Calculations with PET-OMat-S+D3(BJ), performed in UPET 0.3.1, provide the elastic constant C33 and bulk modulus of the 8 crystals that contain oxygen tabulated below.

| crystal | structure | C33 (GPa) | bulk modulus (GPa) |
|---|---|---|---|
| LaClO | P4/nmm | 103 | 76 |
| TaNb2AsO10 | P-4 | 94 | 49 |
| GeO2 | P4_12_12 | 39 | 23 |
| Ba4Bi2O | I4/mmm | 57 | 34 |
| Lu2O3 | P-3m1 | 188 | 164 |
| Bi2Se2O | P4/nmm | 77 | 66 |
| PbO | P4/nmm | 23 | 29 |
| BaHfFe2O6 | R3 | 193 | 128 |

Ordering the crystals by elastic constant C33 shows that the bulk modulus mostly follows. Those with a higher elastic constant C33 usually have a higher bulk modulus. A counterexample is provided by TaNb2AsO10 and Bi2Se2O. The former has the higher elastic constant C33, 94 GPa as opposed to 77 GPa, but the lower bulk modulus, 49 GPa as opposed to 66 GPa. The bulk modulus ranges from 23 GPa for GeO2 to 164 GPa for Lu2O3.